I calculated the density of states near the Fermi level, bulk modulus and shear modulus of 11 crystals that contain silicon with PBE, running the unnamed code, and set out the values in the table below. The mean atomic mass is derived from the formula of each crystal and not from the calculations.

| crystal | DOS within 0.2 eV of the Fermi level (states/eV per atom) | mean atomic mass (u) | bulk modulus (GPa) | shear modulus (GPa) |
|---|---|---|---|---|
| WSi3C4 (P3m1) | 0.230 | 39.5 | 220 | 146 |
| BaCa4Si3 (P4/mmm) | 0.632 | 47.7 | 37 | 24 |
| BaCaSi4 (P-3m1) | 0.251 | 48.3 | 55 | 35 |
| NbVSi2 (Pmmm) | 0.644 | 50.0 | 165 | 77 |
| ZrTiSi2Ge2 (F222) | 0.367 | 56.8 | 122 | 92 |
| TiNbSi2Ge2 (F222) | 0.295 | 57.0 | 141 | 106 |
| Si3Sn2 (Imm2) | 0.074 | 64.3 | 60 | 37 |
| Zr2TaNbSi4 (Pmmm) | 0.484 | 71.1 | 141 | 64 |
| Si5Sn2Pb (Cm) | 0.069 | 73.1 | 57 | 35 |
| ZnAg6Si (Pmm2) | 0.252 | 92.6 | 92 | 27 |
| PtSi (rock salt) | 0.431 | 111.6 | 165 | 26 |

The density of states near the Fermi level gives little indication of the bulk modulus here. The two do not appear to be related in any clear way. BaCa4Si3 and NbVSi2 have nearly the same density of states near the Fermi level, 0.632 states/eV per atom and 0.644 states/eV per atom, but clearly different bulk moduli: 37 GPa and 165 GPa. If I take only the 3 crystals that contain niobium, the mean density of states near the Fermi level comes to 0.474 states/eV per atom. The remaining crystals give a mean of 0.288 states/eV per atom. Calculations of this kind do not show whether all of these crystals can be made, and some of them exist only on paper.